Crystals of space group P4/mmm: density and mean nearest-neighbour distance

The table lists the density and mean nearest-neighbour distance of 12 crystals of space group P4/mmm, calculated with PET-MAD-S 1.6+D3(BJ) in UPET 0.3.1. The mean atomic mass column follows directly from each formula and was not calculated.

| crystal | density (g/cm³) | mean atomic mass (u) | mean nearest-neighbour distance (Å) |
|---|---|---|---|
| Na2CaH2Cl2 | 1.64 | 23 | 2.51 |
| Rb5PH2 | 2.60 | 58 | 2.93 |
| Cs2CaH2Cl2 | 2.76 | 54 | 2.75 |
| Li2BrCl | 2.97 | 32 | 2.62 |
| CaTiSO2 | 3.49 | 30 | 2.19 |
| Cs2AgSbCl6 | 3.87 | 71 | 2.86 |
| Cs2CdPbCl6 | 4.10 | 80 | 2.87 |
| Mg3ZnO4 | 4.53 | 25 | 2.09 |
| Ca2ZrSnO6 | 4.81 | 39 | 2.18 |
| MgZnO2 | 5.38 | 30 | 2.11 |
| Ba2ZrTiO6 | 6.18 | 51 | 2.17 |
| Ba3ZrHf2O9 | 7.65 | 67 | 2.26 |

Of all the entries, Rb5PH2 has the largest mean nearest-neighbour distance, at 2.93 Å. The smallest mean nearest-neighbour distance, 2.09 Å, is found for Mg3ZnO4. On the whole, the mean nearest-neighbour distance rises with the mean atomic mass. Compare Ba2ZrTiO6 with Na2CaH2Cl2: the mean atomic mass is 51 u against 23 u, so higher for Ba2ZrTiO6, while the mean nearest-neighbour distance of Ba2ZrTiO6 is smaller, 2.17 Å against 2.51 Å.